The table lists the change in volume per atom, density of states near the Fermi level and maximum atomic spin moment of 9 point defects in crystals that contain cobalt, calculated with PBE in the unnamed code.

| crystal | crystal structure | defect | change in volume (%) | DOS within 0.4 eV of the Fermi level (states/eV per atom) | max. spin moment of an atom (μB) |
|---|---|---|---|---|---|
| FeCo6Ni5 | P3m1 | 20% Pd | 4.3 | 1.02 | 2.55 |
| CoAs | Pnma | Ga-doped, cell of 32 atoms | -0.4 | 0.54 | 0.21 |
| Fe2Co3Ni3 | Pmmm | 8.33% Mn | 0.7 | 0.93 | 2.88 |
| Co3Ge2 | P-6m2 | Si-doped, cell of 30 atoms | -0.6 | 1.04 | 0.91 |
| CoNiPt | P3m1 | Al-doped, cell of 27 atoms | -0.9 | 1.20 | 1.87 |
| CoRh | R-3m | Au-doped, cell of 32 atoms | 1.0 | 1.36 | 1.96 |
| Fe5Co2 | Fmmm | 25% Pt, +1.2% biaxial strain in the (001) plane | 1.9 | 0.97 | 2.72 |
| Fe6Co5Ni | Pmmm | 20% Zn | 1.8 | 0.92 | 2.78 |
| LiCo2O4 | P2/m | 25% Fe | 0.5 | 0.55 | 1.76 |

At 1.36 states/eV per atom, the density of states near the Fermi level of Au-doped CoRh is the highest. At 0.54 states/eV per atom, that of Ga-doped CoAs is the lowest. Sorting by density of states near the Fermi level does not sort the crystals by maximum atomic spin moment in any clear way.